Using Quantum ESPRESSO 7.5 with PBEsol, we calculated the mean nearest-neighbour distance and density of states near the Fermi level of 9 crystals of space group Im-3m. The table summarizes the values. No calculation was needed for the mean atomic mass, since it follows from the formula.

```
crystal,mean nearest-neighbour distance (Å),mean atomic mass (u),DOS within 0.2 eV of the Fermi level (states/eV per atom)
Ni3Ru5,2.5296,85.18,1.31
Mn3Fe5,2.4049,55.50,1.22
Ga3Ir4Si,2.6045,125.77,0.70
Tl4Pt,2.8358,202.52,0.62
Al3Ni4Pt,2.5015,63.85,0.52
In4Ni3Ag,2.7465,92.90,0.38
Ag4Pt,2.5915,125.31,0.27
NiHg4,2.6057,172.21,0.25
Hg4Pt,2.6950,199.49,0.20
```

- The mean nearest-neighbour distance and the mean atomic mass mostly move in the same direction. A crystal with a larger mean nearest-neighbour distance usually also has a higher mean atomic mass.
- Comparing In4Ni3Ag with Ga3Ir4Si shows an exception. The mean nearest-neighbour distance of In4Ni3Ag is larger (2.7465 Å against 2.6045 Å), while its mean atomic mass is lower (92.90 u against 125.77 u).
- The largest mean nearest-neighbour distance in the table belongs to Tl4Pt (2.8358 Å), and the smallest belongs to Mn3Fe5 (2.4049 Å).